For 9 crystals that contain silicon, the densities of states near the Fermi level were calculated with LDA, using SIESTA 5.4.2, and are collected in the following table. Before these calculations, the structures were relaxed with PBEsol. The mean atomic mass is listed for reference. It follows from the formula and is not a result of the calculations.

| crystal | structure | mean atomic mass (u) | DOS within 0.2 eV of the Fermi level (states/eV per atom) |
|---|---|---|---|
| TaPt6SiGe | P-6 | 161.35 | 0.34 |
| Au4SiPbSb2P2 | Amm2 | 132.86 | 0.34 |
| PdPtSi | Amm2 | 109.86 | 0.21 |
| HfCoSi | half-Heusler | 88.50 | 1.67 |
| YIn3Si2 | P6/mmm | 81.59 | 0.59 |
| Co4SiGe | P-6m2 | 56.07 | 1.02 |
| Mn2Co2SiGe | P-6m2 | 54.74 | 0.82 |
| CoNiSi2 | Pmn2_1 | 43.45 | 0.32 |
| Co2RuSi6 | I4/mmm | 43.05 | 0.41 |

When the crystals are compared by mean atomic mass and by density of states near the Fermi level, no clear connection between the two is found. The density of states near the Fermi level ranges from 0.21 states/eV per atom for PdPtSi to 1.67 states/eV per atom for HfCoSi.